Band gap, ionisation energy and electron affinity of films with (11-20) faces

The table below gives the band gap, ionisation energy and electron affinity for 8 films with (11-20) faces, all of them calculated with HSE06@PBE in GPAW. All calculations start from structures that I relaxed previously with LDA.

```
crystal	crystal structure	film	band gap (eV)	ionisation energy (eV)	electron affinity (eV)
MgHgSe2(11-20)	P3m1	4.3 Å	3.034	6.49	3.5
CsICl2(11-20)	R-3m	9.0 Å	3.182	6.37	3.2
Li2ZrMoO6(11-20)	R-3	7.6 Å	3.860	7.90	4.0
NaCNO(11-20)	R3m	5.2 Å	5.710	6.92	1.2
Pb2SeS(11-20)	R3m	4.2 Å	2.205	5.20	3.0
B2PN(11-20)	R3m	8.6 Å	1.088	5.17	4.1
SrHfN2(11-20)	R-3m	4.9 Å	1.170	3.28	2.1
ZnTe(11-20)	wurtzite	4.2 Å	3.550	6.08	2.5
```

I find the largest band gap for NaCNO(11-20) (5.710 eV) and the smallest band gap for B2PN(11-20) (1.088 eV). Crystals with a larger band gap tend to have a higher ionisation energy as well, although the trend is not strict. An exception is ZnTe(11-20): its band gap of 3.550 eV is larger than that of MgHgSe2(11-20) (3.034 eV), but its ionisation energy is lower, 6.08 eV compared with 6.49 eV.